# Mean nearest-neighbour distance and surface energy in films that contain silicon

Below are 8 films that contain silicon. For each, the mean nearest-neighbour distance and surface energy are given. The values come from PET-OMAD-S+D3(BJ) calculations in UPET 0.3.1.

```
crystal         crystal structure    film  mean nearest-neighbour distance (Å)  surface energy (J/m²)
TiSiO4(110)                  Imm2  14.6 Å                                 1.66                   1.34
ZrSiO4(001)                I4_1/a   5.3 Å                                 1.73                   1.43
SnSiO4(010)                  Cmmm  12.8 Å                                 1.84                   1.64
HfSiC2(11-20)                P3m1   5.0 Å                                 1.94                   2.21
TiSiC2(11-20)                P3m1   6.4 Å                                 1.87                   2.55
W2MoSi6(001)                 C222  19.8 Å                                 2.50                   2.81
TiSi3C4(11-20)               P3m1   7.8 Å                                 1.85                   2.82
CoSi(001)                   P2_13  11.0 Å                                 2.26                   3.10
```

The mean nearest-neighbour distance is largest for W2MoSi6(001), 2.50 Å, and smallest for TiSiO4(110), 1.66 Å. There is a positive tendency. Where the mean nearest-neighbour distance is larger, the surface energy is mostly higher too. Not every pair fits. For HfSiC2(11-20) the mean nearest-neighbour distance is 1.94 Å and the surface energy is 2.21 J/m². For TiSi3C4(11-20) they are 1.85 Å and 2.82 J/m². The surface energy of HfSiC2(11-20) is lower, although its mean nearest-neighbour distance is larger. Compare SnSiO4(010) and TiSi3C4(11-20). Mean nearest-neighbour distance: 1.84 Å and 1.85 Å. Surface energy: 1.64 J/m² and 2.82 J/m². Similar mean nearest-neighbour distance, different surface energy.